Calculated minimum optical phonon frequency, transverse speed of sound and elastic constant C11 for crystals of three elements

UPET was used with PET-OMat-S to calculate minimum optical phonon frequency, transverse speed of sound and elastic constant C11. The calculations cover 10 crystals of three elements. The table below gives the results.

| crystal | structure | min. optical phonon at Γ (cm⁻¹) | transverse speed of sound (km/s) | C11 (GPa) |
|---|---|---|---|---|
| TlFe3Se3 | P6_3/m | 23 | 1.2 | 32.02 |
| Ge2SnPb | P-4m2 | 35 | 1.9 | 76.69 |
| VW3N4 | P3m1 | 41 | 2.2 | 336.33 |
| In8AsN7 | R3 | 60 | 2.6 | 149.61 |
| In4NiPd | P4/mmm | 77 | 1.8 | 107.83 |
| Ga2FeO4 | spinel | 126 | 3.4 | 206.36 |
| HfVN2 | P-3m1 | 148 | 3.7 | 377.97 |
| TiCrSe2 | P-3m1 | 159 | 2.8 | 114.76 |
| Al5GaN6 | R3 | 198 | 5.7 | 367.94 |
| ZrCoAs | half-Heusler | 210 | 3.3 | 254.77 |

The elastic constant C11 and the transverse speed of sound mostly rise together. Where the elastic constant C11 is higher, the transverse speed of sound is usually higher too. Compare VW3N4 with Ga2FeO4. The elastic constant C11 is 336.33 GPa for VW3N4 and 206.36 GPa for Ga2FeO4, so it is higher for VW3N4. The transverse speed of sound is 2.2 km/s for VW3N4 and 3.4 km/s for Ga2FeO4, which is lower for VW3N4.